**Results for crystals that contain tellurium: longitudinal speed of sound, bulk modulus and mean nearest-neighbour distance**

Using UPET 0.3.1, PET-MAD-S 1.6 calculations were carried out for 18 crystals that contain tellurium. The table holds their calculated longitudinal speed of sound, bulk modulus and mean nearest-neighbour distance.

| crystal | longitudinal speed of sound (km/s) | bulk modulus (GPa) | mean nearest-neighbour distance (Å) |
|---|---|---|---|
| MgPbTeSe (Pmm2) | 3.089 | 32.7 | 2.795 |
| Pb8Te4Se3S (I4/mmm) | 2.872 | 39.4 | 3.122 |
| Cd6Te5Se (Cm) | 3.161 | 39.0 | 2.766 |
| ZnCdTe2 (I-42d) | 3.408 | 42.3 | 2.698 |
| Re3MoTe4S4 (R3m) | 3.700 | 70.0 | 2.492 |
| ZnCd2HgTe2Se2 (Pc) | 3.279 | 44.4 | 2.612 |
| Zn3CdTeSe2S (Pmm2) | 4.106 | 55.5 | 2.445 |
| Ge2Sn4Te3Se3 (P2/m) | 3.655 | 45.5 | 3.019 |
| Li2HgSiTeSe3 (Cm) | 3.350 | 33.9 | 2.425 |
| In2TeS (Fdd2) | 2.879 | 25.3 | 2.626 |
| Hg6TeSe3S2 (Pm) | 2.879 | 46.9 | 2.635 |
| Cd5HgTeSe5 (Cm) | 3.298 | 45.2 | 2.673 |
| Pd4Sb4Te3Se (R3) | 3.743 | 74.0 | 2.699 |
| Ca4TeSe3 (Pm-3m) | 4.839 | 47.6 | 3.031 |
| Cd5TeSe2S2 (I4mm) | 3.759 | 57.3 | 2.708 |
| AgInTe2 (P-4m2) | 3.143 | 41.2 | 2.797 |
| GaInTeS2 (Cc) | 3.223 | 24.0 | 2.400 |
| HgTe (zinc blende) | 2.512 | 37.5 | 2.849 |

The bulk modulus was highest for Pd4Sb4Te3Se, with 74.0 GPa, and lowest for GaInTeS2, with 24.0 GPa. A higher bulk modulus tended to go with a higher longitudinal speed of sound. Hg6TeSe3S2 (bulk modulus 46.9 GPa, longitudinal speed of sound 2.879 km/s) and Li2HgSiTeSe3 (bulk modulus 33.9 GPa, longitudinal speed of sound 3.350 km/s) did not fit: the crystal with the higher bulk modulus had the lower longitudinal speed of sound. The bulk modulus hardly differed between Hg6TeSe3S2 (46.9 GPa) and Ca4TeSe3 (47.6 GPa), while the longitudinal speed of sound did: 2.879 km/s against 4.839 km/s.